Table of density of states near the Fermi level and Debye temperature for crystals of space group Pm-3m that contain carbon

Calculations with PBEsol in Quantum ESPRESSO 7.5 yield the density of states near the Fermi level and Debye temperature of 7 crystals of space group Pm-3m that contain carbon, which the table collects.

```
crystal  DOS within 0.2 eV of the Fermi level (states/eV per atom)  elastic Debye temperature (K)
Hf3MoC4                                                       0.34                          585.5
Hf4C3N                                                        0.18                          567.0
Mg3GaC                                                        0.33                          499.9
Sc3PbC                                                        0.50                          448.9
ZnNi3C                                                        0.80                          444.8
Y3PbC                                                         0.44                          349.2
La3PbC                                                        0.54                          255.5
```

The Debye temperature and the density of states near the Fermi level mostly move in opposite directions: crystals with a higher Debye temperature usually show a lower density of states near the Fermi level. The tendency does not hold for Hf3MoC4 and Hf4C3N. Although Hf3MoC4 has a higher Debye temperature (585.5 K, compared with 567.0 K), its density of states near the Fermi level is higher: 0.34 states/eV per atom against 0.18 states/eV per atom. Of the crystals in the table, ZnNi3C has the highest density of states near the Fermi level, 0.80 states/eV per atom, and Hf4C3N the lowest density of states near the Fermi level, 0.18 states/eV per atom.